Calculated values (LDA, Quantum ESPRESSO 7.5) of the band gaps are tabulated for 10 crystals that contain gallium. The calculations used structures previously relaxed with r2SCAN. Values of mean atomic mass follow directly from the chemical formula.

```
crystal            band gap (eV)  mean atomic mass (u)
GaAlAs2 (R3m)               0.68                 61.64
ScGaN2 (R-3m)               0.72                 35.67
AlGaSbP (P3m1)              0.00                 62.36
Al3GaIn2N6 (P3m1)           0.79                 38.70
GaInN2 (R3m)                0.19                 53.14
Ga2S3 (Cc)                  1.61                 47.13
GaCuS2 (Amm2)               0.00                 49.35
Ga4Sb3N (P-43m)             0.00                 82.27
Ga3SbP2 (P3m1)              0.00                 65.48
GaIn3 (Cmmm)                0.00                103.55
```

As a rule, the band gap falls as the mean atomic mass rises in this table. An exception is GaAlAs2: its mean atomic mass is higher than that of GaCuS2 (61.64 u against 49.35 u), yet its band gap is larger (0.68 eV against 0.00 eV).

GaAlAs2 (mean atomic mass 61.64 u, band gap 0.68 eV) and AlGaSbP (mean atomic mass 62.36 u, band gap 0.00 eV) match in the one property but not in the other. Mean band gap: 0.00 eV for the 3 crystals that contain antimony, 0.57 eV for all others.